Calculated values of Debye temperature and shear modulus across crystals that contain gallium

The table below lists the Debye temperature and shear modulus of 9 crystals that contain gallium, calculated with r2SCAN in GPAW.

```
crystal              elastic Debye temperature (K)  shear modulus (GPa)
Ga5BAs6 (P3m1)                              366.26                49.59
AlGa2SbAs2 (P3m1)                           329.67                41.39
GaInAs2 (I-42d)                             293.21                37.01
Al3GaSb4 (Pm)                               288.34                32.67
Ga2AgAsS2 (I-4m2)                           283.29                27.42
LiGa3 (Cu3Au type)                          281.23                25.33
Ga2AgAsSeS (C222_1)                         263.11                26.17
GaAgHg2Se4 (I-42m)                          166.08                15.09
GaAuHg2Te4 (I-4)                            155.51                16.55
```

Of the crystals listed, Ga5BAs6 has the highest Debye temperature (366.26 K) and GaAuHg2Te4 the lowest (155.51 K). The shear modulus and the Debye temperature broadly move together: crystals with a higher shear modulus mostly show a higher Debye temperature.

Ga2AgAsSeS and LiGa3 go against this tendency. Ga2AgAsSeS has the higher shear modulus (26.17 GPa against 25.33 GPa), yet its Debye temperature is lower (263.11 K against 281.23 K). For the 5 entries that contain arsenic, the mean Debye temperature comes to 307.11 K. For all other entries it is 222.79 K.